We report the density, formation energy, density of states near the Fermi level and lattice parameter a of 6 crystals of space group R3c. Every value results from a calculation with LDA in the unnamed plane-wave code.

<table>
<tr><th>crystal</th><th>density (g/cm³)</th><th>formation energy (eV/atom)</th><th>DOS within 0.2 eV of the Fermi level (states/eV per atom)</th><th>a (Å)</th></tr>
<tr><td>TiAlO3</td><td>4.4</td><td>-3.2085</td><td>0.496</td><td>4.913</td></tr>
<tr><td>VAlO3</td><td>4.7</td><td>-2.8883</td><td>0.693</td><td>4.853</td></tr>
<tr><td>TiVO3</td><td>5.1</td><td>-2.9624</td><td>0.540</td><td>4.876</td></tr>
<tr><td>YTiO3</td><td>5.4</td><td>-3.5581</td><td>0.428</td><td>5.389</td></tr>
<tr><td>TiGaO3</td><td>5.6</td><td>-2.5964</td><td>0.545</td><td>5.038</td></tr>
<tr><td>TiInO3</td><td>6.4</td><td>-2.4799</td><td>0.543</td><td>5.406</td></tr>
</table>

A higher density mostly goes with a larger lattice parameter a in this set. One exception is VAlO3: its density is higher than that of TiAlO3 (4.7 g/cm³ against 4.4 g/cm³), yet its lattice parameter a is smaller (4.853 Å against 4.913 Å). In the series TiAlO3 4.913 Å, TiGaO3 5.038 Å, TiInO3 5.406 Å, one element moves down its group of the periodic table, and the lattice parameter a increases with every step.

LDA usually gives volumes slightly smaller than measured, and so densities slightly too high.